Table of minimum direct gaps for crystals of three elements

This page collects the minimum direct gaps of 10 crystals of three elements, as calculated with AM05 in VASP. The crystal structures were relaxed beforehand with PBEsol. The column for mean atomic mass is derived from the formula alone and is not a calculated result.

<table>
<tr><th>crystal</th><th>mean atomic mass (u)</th><th>minimum direct gap (eV)</th></tr>
<tr><td>LiAlF4 (P-43m)</td><td>18.32</td><td>7.481</td></tr>
<tr><td>ZnSiO3 (R-3)</td><td>28.29</td><td>4.169</td></tr>
<tr><td>BaPO3 (P2_1/c)</td><td>43.26</td><td>5.314</td></tr>
<tr><td>SrZrO3 (P6_3/mmc)</td><td>45.37</td><td>3.366</td></tr>
<tr><td>ZrHfO4 (I4_1/a)</td><td>55.62</td><td>4.256</td></tr>
<tr><td>YTaO4 (P-4m2)</td><td>55.64</td><td>2.782</td></tr>
<tr><td>NbBiO4 (P-4m2)</td><td>60.98</td><td>0.877</td></tr>
<tr><td>TaBiO4 (P-4m2)</td><td>75.65</td><td>1.304</td></tr>
<tr><td>Ge5Te3S2 (Cm)</td><td>81.01</td><td>0.416</td></tr>
<tr><td>ZnCdSe2 (R3m)</td><td>83.93</td><td>0.735</td></tr>
</table>

In this set, Ge5Te3S2 has the smallest minimum direct gap, at 0.416 eV, and LiAlF4 the largest minimum direct gap, at 7.481 eV. There is a general tendency here: where the mean atomic mass is higher, the minimum direct gap is usually smaller. Comparing BaPO3 and ZnSiO3 shows an exception. The mean atomic mass is higher for BaPO3 (43.26 u) than for ZnSiO3 (28.29 u). The minimum direct gap, however, is larger for BaPO3 (5.314 eV) than for ZnSiO3 (4.169 eV).